# Defect formation energy and maximum shift of a host atom of point defects in crystals that contain silicon from calculation

All values of defect formation energy and maximum shift of a host atom in the table refer to 11 point defects in crystals that contain silicon and were computed with VASP at the PBE level.

```
crystal     crystal structure                                                                defect  defect formation energy (eV)  max. shift of a host atom (Å)
Si3GeO8                  C2/m                            Si vacancy (site 1 of 2), cell of 35 atoms                        13.658                          0.221
Mg4Si3SnN8                 C2                     Sn-on-Mg antisite (site 1 of 3), cell of 32 atoms                         4.178                          0.313
MgSiP2                  I-42d                                          Mg vacancy, cell of 31 atoms                         3.722                          0.083
Zr2SiGeO8                Cmm2                             O vacancy (site 2 of 4), cell of 23 atoms                         3.474                          0.383
WSi2                   I4/mmm  W vacancy, −2.4% biaxial strain in the (001) plane, cell of 26 atoms                         2.849                          0.064
Si3Ge                      R3                                     Ge interstitial, cell of 25 atoms                         2.848                          1.454
Si2GeSn                  P3m1                                      H interstitial, cell of 37 atoms                         1.038                          0.474
Si2AsP                      –               As-on-P antisite (site 1 of 3), sheet, cell of 36 atoms                         0.160                          0.047
MoSiC2                 P6_3mc                                      H interstitial, cell of 33 atoms                         0.057                          0.054
ZnCo3Si5                 P3m1                                   Co-on-Zn antisite, cell of 36 atoms                        -0.117                          0.138
Si2Ge3C                  P3m1                                           C vacancy, cell of 23 atoms                        -1.714                          1.337
```

Within this table, the defect formation energy and the maximum shift of a host atom show no clear relation to each other.

We treat the defects as neutral and give their energies for the exchange of atoms with the pure elements.